### Table of change in volume per atom and distance to the site's neighbours for point defects in crystals that contain silicon

Each of the 12 point defects in crystals that contain silicon in this table comes with its change in volume per atom and distance to the site's neighbours, as calculated with PET-OMAD-S in UPET.

| crystal | crystal structure | defect | change in volume (%) | mean distance to neighbours (Å) |
|---|---|---|---|---|
| Ni2RuSi6 | P-3m1 | 25% Fe | -0.635 | 2.309 |
| Si3Sn | R-3m | Al-doped, cell of 32 atoms | -1.078 | 2.417 |
| Si3Ge | R3 | Ga-doped, cell of 24 atoms | 0.272 | 2.396 |
| SiC | P6_3mc | 16.7% B | 3.344 | 2.004 |
| Si3Ge2 | R-3m | Ga-doped, cell of 30 atoms | 0.454 | 2.413 |
| NiSi | Pmmn | 25% Al | 1.509 | 2.404 |
| Ca2ZnSi2Ge | Pmm2 | Mg-doped, cell of 24 atoms | 2.318 | 2.484 |
| Ti3TaSi4 | Pmmm | 8.33% Zr | 1.353 | 2.826 |
| NiIr2RuSi8 | Cmmm | Zn-doped, cell of 24 atoms | 0.577 | 2.495 |
| TiSiGe | Imm2 | 11.1% Al | 0.112 | 2.759 |
| WSi2 | I4/mmm | Ta-doped, −3.6% biaxial strain in the (001) plane, cell of 27 atoms | 0.588 | 2.589 |
| BaPtSi3 | I4mm | Cs-doped, cell of 25 atoms | 0.862 | 3.373 |

No crystal in the table exceeds the distance to the site's neighbours of Cs-doped BaPtSi3, at 3.373 Å, and none falls below that of SiC with 16.7% B, at 2.004 Å. In this set, the distance to the site's neighbours does not follow the change in volume per atom in any obvious way.